# Crystals of space group Pmma that contain fluorine: band gaps on the k-point mesh

This table contains band gaps on the k-point mesh of 13 crystals of space group Pmma that contain fluorine. The values come from r2SCAN calculations run in VASP. Prior to these calculations, all structures had been relaxed with PBE+U. Gaps under 0.1 eV are given as zero. The column for mean atomic mass is computed from the formula alone. Calculations of this type leave open whether these crystals can all be made. Some of them have so far existed only on paper.

```
crystal	mean atomic mass (u)	gap on the k-point mesh (eV)
BaVF5	40.47	0.97
CsScFe2F10	34.25	2.84
RbMn3F10	31.45	0.00
CsScMn2F10	34.12	0.00
KSc2CrF10	26.50	2.73
CsMn2InF10	39.11	0.00
CsIn2FeF10	43.46	2.69
RbScCo2F10	31.31	1.11
RbCr3F10	30.82	1.57
CsSc2CrF10	33.20	2.62
RbV3F10	30.59	0.76
CsV3F10	33.98	0.79
KCrIn2F10	36.48	2.65
```

The band gap on the k-point mesh of KSc2CrF10 (2.73 eV) is close to that of CsIn2FeF10 (2.69 eV), while their mean atomic masses are 26.50 u and 43.46 u. No clear relation between band gap on the k-point mesh and mean atomic mass is seen in this table. Of the crystals listed, 3 contain manganese. Their mean band gap on the k-point mesh is 0.00 eV, against 1.87 eV for the others.